Crystals that contain magnesium and their band gap and effective hole mass

For 15 crystals that contain magnesium, the table gives band gap and effective hole mass. The values come from PBE calculations run in GPAW 26.7.0. The crystal structures were relaxed beforehand with PBEsol. The column of mean atomic mass is taken from the formulas alone.

```
crystal,structure,band gap (eV),hole mass (mₑ),mean atomic mass (u)
Ba2MgI2Cl4,I4/mmm,3.71,1.466,77.17
MgGeO3,C2/m,2.94,2.885,28.99
MgSiS3,Cc,2.82,1.929,29.71
MgS,rock salt,2.82,0.518,28.18
MgTiO3,R32,2.73,1.125,24.03
MgBeSe2,P3m1,2.54,0.505,47.81
MgZn2Te3,P-4m2,1.58,0.292,89.64
Mg5HgTe3Se2S,Cm,1.44,0.408,74.58
MgCd2Se3,Imm2,1.23,0.319,81.01
Mg2Zn4CdSnO8,P1,0.98,1.762,41.83
Mg2ZnHgTe4,Cm,0.95,0.277,103.12
MgZn4CdO6,P3,0.93,0.518,41.19
MgZnHgTe3,C222_1,0.90,0.231,112.18
MgZn2Cd3O6,Cm,0.53,0.357,49.02
Mg6Te4SeS,C2/m,0.44,0.474,63.94
```

Crystals with a larger effective hole mass mostly have a lower mean atomic mass. Compare Ba2MgI2Cl4 with MgBeSe2. Ba2MgI2Cl4 has the larger effective hole mass, 1.466 mₑ against 0.505 mₑ, and still its mean atomic mass of 77.17 u is higher than the 47.81 u of MgBeSe2.

The mean effective hole mass is 0.336 mₑ among the 5 crystals that contain tellurium and 1.138 mₑ among the others. The largest effective hole mass in the table belongs to MgGeO3, at 2.885 mₑ, and the smallest to MgZnHgTe3, at 0.231 mₑ.

Band gaps from PBE usually come out smaller than in measurements. Such calculations leave open whether all of these crystals can be made, since some exist only on paper.